# Table of maximum zone-centre phonon frequency without LO shift and c-axis Drude plasma energy for crystals that contain aluminium

We calculate the maximum zone-centre phonon frequency without LO shift and c-axis Drude plasma energy of 18 crystals that contain aluminium. We use PBE and run the calculations in VASP. The table below shows the results.

| crystal | structure | max. phonon at Γ, no LO shift (cm⁻¹) | c-axis Drude plasma energy (eV) |
|---|---|---|---|
| LaAl3Cu | I4mm | 321.5 | 3.589 |
| AlAg | WC type | 245.7 | 6.935 |
| AlNiCuW | P4mm | 300.9 | 4.254 |
| Al2PN | R-3m | 481.1 | 4.585 |
| Al3Ni | I4/mmm | 366.1 | 6.987 |
| TiAl2W | P4/mmm | 306.1 | 5.290 |
| Al5Co | P4/mmm | 319.0 | 5.477 |
| NbAlCo2 | P4/mmm | 336.1 | 5.211 |
| AlB2 | P6/mmm | 978.7 | 10.260 |
| Al4CuRu | I422 | 351.5 | 4.263 |
| AlAg | R-3m | 243.0 | 7.151 |
| Al2CoCu | P-6m2 | 354.1 | 6.755 |
| Al3Pt2 | P-3m1 | 344.2 | 4.247 |
| TiTaAl2 | I4/mmm | 313.7 | 4.971 |
| Al3Cu2 | P-3m1 | 340.1 | 5.858 |
| Al3Cu | P4/mmm | 283.2 | 8.233 |
| NbAl2Ru3 | P-3m1 | 317.9 | 3.427 |
| Al2Ir | P4/mmm | 367.6 | 5.411 |

The c-axis Drude plasma energy neither rises nor falls in any clear way with the maximum zone-centre phonon frequency without LO shift here.